## Calculated density and band gap of crystals that contain oxygen

The table lists the density and band gap of 8 crystals that contain oxygen, calculated with PBE in VASP 6.6.1. Mean atomic masses were taken from the chemical formulas, not from the calculations.

```
crystal   structure  density (g/cm³)  mean atomic mass (u)  band gap (eV)
TiO2         P2_1/c              4.4                    27           2.25
BiSb4O       P6/mmm              8.0                   119           0.00
Bi2TeO4        R-3m              9.0                    87           0.00
SiO2           Fddd              2.4                    20           5.60
RbP2O5         P6mm              3.2                    28           0.00
Ca5O         I4/mmm              1.5                    36           0.00
Be3Cd2O3     P6/mmm              3.4                    37           0.37
MgO            P4mm              3.5                    20           4.40
```

In general, the mean atomic mass was lower where the band gap was larger. Against this, Be3Cd2O3 had a larger band gap than RbP2O5 (0.37 eV and 0.00 eV), while its mean atomic mass was higher (37 u and 28 u).